The table below lists the effective hole mass and band gap of 11 crystals that contain selenium, calculated with rSCAN in VASP. The atomic positions and cell parameters were fixed at the result of a preceding relaxation with r2SCAN. Unlike the other columns, the mean atomic mass is derived from the formula alone and was not calculated.

```
crystal       structure  hole mass (mₑ)  band gap (eV)  mean atomic mass (u)
MgZnCd3Te4Se       C222            0.26           1.40                101.63
Zn5HgSe6             Pm            0.27           1.10                 83.44
Zn6Se5S              Cm            0.30           1.89                 68.27
In2CdSeS3            P1            0.47           1.78                 73.89
MgCd5SeS5          P31m            0.46           1.80                 68.80
Zn3TeSeS           Imm2            0.29           1.58                 72.46
Al2GaAg3Se6          C2            0.33           0.90                 76.76
HfPtSn2Se8         C2/m            0.65           0.43                103.56
CdPbSe2          P6_3mc            1.26           1.39                119.39
In2CdSe2S2           C2            0.40           1.62                 80.59
In2CdSe3S            P1            0.37           1.51                 87.29
```

In general, the mean atomic mass is lower where the band gap is larger, with some exceptions. The tendency does not hold for MgZnCd3Te4Se and Al2GaAg3Se6: with 1.40 eV the band gap of MgZnCd3Te4Se is larger than the 0.90 eV of Al2GaAg3Se6, while the mean atomic mass of MgZnCd3Te4Se, 101.63 u, is higher than that of Al2GaAg3Se6, 76.76 u.